# Computed distance to the site's neighbours and change in volume per atom for point defects in crystals that contain sulfur

Using GFN1-xTB as implemented in tblite, we computed the distance to the site's neighbours and change in volume per atom of 6 point defects in crystals that contain sulfur. The table below summarizes these values.

| crystal | crystal structure | defect | mean distance to neighbours (Å) | change in volume (%) |
|---|---|---|---|---|
| WMoSe2S2 | Pm | 25% Cl | 2.7031 | 1.16 |
| WMoS4 | P-3m1 | 12.5% Cl | 2.6747 | 1.58 |
| NbW3S8 | Imm2 | 6.25% Cl | 2.4977 | 0.52 |
| WSeS | P3m1 | Mo-doped, cell of 36 atoms | 2.4507 | 0.25 |
| MoS2 | P6_3/mmc | W-doped, +0.75% biaxial strain in the (0001) plane, cell of 24 atoms | 2.4041 | −0.15 |
| PtS | P4_2/mmc | P-doped, −0.75% biaxial strain in the (001) plane, cell of 32 atoms | 2.3155 | 0.38 |

In general, the distance to the site's neighbours is larger where the change in volume per atom is larger, although the trend is not strict. Compare WMoS4 with 12.5% Cl with WMoSe2S2 with 25% Cl. The change in volume per atom is larger for WMoS4 with 12.5% Cl (1.58 % against 1.16 %), but the distance to the site's neighbours of WMoS4 with 12.5% Cl is smaller (2.6747 Å against 2.7031 Å). Among these crystals, WMoSe2S2 with 25% Cl has the largest distance to the site's neighbours at 2.7031 Å, while P-doped PtS has the smallest at 2.3155 Å. The mean distance to the site's neighbours is 2.5940 Å among the 3 crystals that contain molybdenum and 2.4213 Å among the rest.